**Calculated formation energies for crystals of space group Imm2**

The table lists the formation energies of 12 crystals of space group Imm2, calculated with PBE in ABINIT. No calculation enters the mean atomic mass, which the formula alone fixes.

```
crystal,mean atomic mass (u),formation energy (eV/atom)
ZrHfTi2O8,41.1,-3.20
SiGeSn2O8,38.8,-1.74
TaVN2,65.0,-1.16
Sc2AlIn2N5,41.7,-0.78
In2S3,65.2,-0.53
AlGa4P5,46.1,-0.47
Al4In4BiAs7,81.3,-0.27
GaIn2As3,87.4,-0.27
In3SbP2,88.0,-0.17
Al4In4Bi3As5,98.0,-0.15
AlGaInSb3,96.1,-0.14
GaIn2Sb3,110.8,-0.13
```

GaIn2Sb3 has the highest formation energy, -0.13 eV/atom, while ZrHfTi2O8 has the lowest, -3.20 eV/atom. Where the mean atomic mass is higher, the formation energy is usually higher too. ZrHfTi2O8 and SiGeSn2O8 run against this tendency: ZrHfTi2O8 has the higher mean atomic mass (41.1 u against 38.8 u), yet its formation energy is lower, -3.20 eV/atom against -1.74 eV/atom. The 8 crystals that contain indium have a mean formation energy of -0.30 eV/atom, the others one of -1.64 eV/atom. ZrHfTi2O8 and Sc2AlIn2N5 have nearly the same mean atomic mass, 41.1 u and 41.7 u, but clearly different formation energies: -3.20 eV/atom and -0.78 eV/atom.